This table holds calculated values, not measured ones: the band gaps of 6 crystals of space group P4bm that contain nitrogen, obtained with PBEsol in Quantum ESPRESSO 7.5. The column for mean atomic mass needs no calculation. It follows from the formula of each crystal.

```
crystal    band gap (eV)  mean atomic mass (u)
Y3Sn6N11           0.893                  56.7
Y3Ge6N11           2.735                  42.8
In3Si6N11          0.000                  33.4
Y3Si6N11           3.023                  29.5
Sc3Si6N11          2.404                  22.9
Al3Si6N11          1.213                  20.2
```

In this table I see no clear relation between the mean atomic mass and the band gap. For Y3Si6N11 3.023 eV, Y3Ge6N11 2.735 eV, Y3Sn6N11 0.893 eV, where one element is replaced by the next heavier member of its group, the band gap goes down every time. The band gap ranges from 0.000 eV for In3Si6N11 to 3.023 eV for Y3Si6N11. The mean band gap is 2.217 eV for the 3 crystals that contain yttrium and 1.206 eV for all other crystals here.